Calculated surface energy and mean nearest-neighbour distance of films with (010) faces

This table reports calculated surface energy and mean nearest-neighbour distance for 7 films with (010) faces. All values come from MACE-MPA-0 calculations performed in MACE 0.3.16.

```
crystal          crystal structure    film  surface energy (J/m²)  mean nearest-neighbour distance (Å)
TiSiO4(010)                   Cmmm   9.5 Å                   0.92                                1.826
TiGeO4(010)                   Cmmm   6.4 Å                   0.58                                1.858
GaCuTeSe(010)                   Cc   4.2 Å                   0.29                                2.428
NiPdGe2(010)                Pmc2_1  18.0 Å                   1.31                                2.434
SrCaNi4As4(010)               C2/m   6.1 Å                   0.92                                2.474
W3Si5Ge(010)                  Fmm2   6.8 Å                   2.02                                2.552
TaIrSi(010)                   Pnma   3.8 Å                   2.40                                2.554
```

For most pairs of crystals in the table, the one with the higher surface energy also has the larger mean nearest-neighbour distance. An exception is TiSiO4(010). Its surface energy (0.92 J/m²) is higher than that of GaCuTeSe(010) (0.29 J/m²), yet its mean nearest-neighbour distance, 1.826 Å, is smaller than the 2.428 Å of GaCuTeSe(010). Among the crystals in the table, TaIrSi(010) has the highest surface energy, at 2.40 J/m², and GaCuTeSe(010) has the lowest surface energy, at 0.29 J/m².